We calculated the maximum zone-centre phonon frequency without LO shift, transverse speed of sound and volume per atom of 18 crystals of three elements. The method was PET-OMat-S, and the program was UPET. The mean atomic mass in the table comes from the formula alone. No calculation was needed for it.

| crystal | structure | max. phonon at Γ, no LO shift (cm⁻¹) | mean atomic mass (u) | transverse speed of sound (km/s) | volume per atom (Å³) |
|---|---|---|---|---|---|
| Ti2PN | R-3m | 503 | 35.18 | 4.7 | 12.45 |
| Li3AuCl4 | I4/mmm | 234 | 44.95 | 1.6 | 19.12 |
| TiTaN2 | P-6m2 | 683 | 64.21 | 3.8 | 10.18 |
| CdCu2O3 | P3m1 | 473 | 47.92 | 1.6 | 13.22 |
| CoNi6Pt | Fm-3m | 292 | 75.77 | 2.9 | 11.51 |
| Si4SnC5 | R3m | 909 | 29.11 | 6.1 | 11.61 |
| Mg5Te4S | R3m | 354 | 66.40 | 1.9 | 32.05 |
| InAgAu | half-Heusler | 123 | 139.89 | 0.2 | 23.10 |
| CoPtGe | half-Heusler | 245 | 108.88 | 1.9 | 15.20 |
| Fe6CoPt | Amm2 | 287 | 73.64 | 2.8 | 12.35 |
| Li2FeO3 | Cmc2_1 | 654 | 19.62 | 2.7 | 11.14 |
| Mn3Ru3Ge2 | Amm2 | 272 | 76.66 | 2.5 | 13.56 |
| ZrWC | P3m1 | 610 | 95.69 | 2.9 | 14.46 |
| TiCoAg2 | P4mm | 255 | 80.64 | 2.0 | 15.79 |
| HfPtSi2 | Pmn2_1 | 346 | 107.44 | 2.1 | 15.68 |
| CaMnCo10 | P6/mmm | 342 | 57.03 | 2.7 | 13.17 |
| NbV2In | Ama2 | 243 | 77.40 | 2.0 | 16.74 |
| LuPdSb | half-Heusler | 149 | 134.38 | 2.2 | 23.09 |

The transverse speed of sound of Si4SnC5 is the highest in this set, at 6.1 km/s. At the other end, InAgAu has a transverse speed of sound of 0.2 km/s. Transverse speed of sound and volume per atom tend to move in opposite directions. Where the transverse speed of sound is higher, the volume per atom is usually smaller. LuPdSb and CdCu2O3 run against this trend. LuPdSb has the higher transverse speed of sound (2.2 km/s against 1.6 km/s). Yet its volume per atom is larger, at 23.09 Å³ against 13.22 Å³.